Here are the minimum optical phonon frequency, maximum zone-centre phonon frequency without LO shift and volume per atom I got for 18 crystals of space group I4/mmm. All values were calculated in CP2K with rev-vdW-DF2.

```
crystal        min. optical phonon at Γ (cm⁻¹)  max. phonon at Γ, no LO shift (cm⁻¹)  volume per atom (Å³)
Ca2SiO4                                 200.06                                745.38                  10.8
YSc2N3                                   70.85                                578.00                  12.6
Pt2Mo                                    92.26                                170.20                  15.6
Cd5Te4Se                                 25.81                                135.91                  27.8
SrFe2As2                                111.50                                315.14                  18.2
TaPt2                                   110.34                                180.88                  16.2
CaN2                                    277.10                               1498.67                  12.7
V2W                                     204.94                                282.71                  14.1
GaAu2                                    83.96                                125.05                  17.3
BaPd2P2                                  41.58                                246.46                  19.3
NiCu2                                   173.25                                253.41                  11.4
Sn5Te4Se                                −62.53                                124.66                  32.6
Pt2W                                     73.19                                178.41                  15.6
Cs2CdSnBr2Cl4                           −37.55                                241.71                  34.0
Hf2Cd                                    85.16                                139.14                  21.8
Sr2ZnP2                                  47.55                                399.09                  29.6
MoSi2                                   262.00                                422.40                  13.6
Cs2GeSnBr2Cl4                           −70.82                                231.66                  34.1
```

Crystals with a larger volume per atom mostly had a lower minimum optical phonon frequency. One exception was SrFe2As2: its volume per atom was larger than that of YSc2N3 (18.2 Å³ against 12.6 Å³), yet its minimum optical phonon frequency was higher (111.50 cm⁻¹ against 70.85 cm⁻¹). I found a further exception in CaN2 compared with Ca2SiO4. The volume per atom of CaN2 was larger (12.7 Å³ vs. 10.8 Å³), but the minimum optical phonon frequency of CaN2 was higher (277.10 cm⁻¹ vs. 200.06 cm⁻¹). In terms of volume per atom, Cs2GeSnBr2Cl4 was at the top with 34.1 Å³ and Ca2SiO4 at the bottom with 10.8 Å³.

We read each negative value in the phonon frequencies as an imaginary frequency. Its presence meant the structure was unstable in the form we had.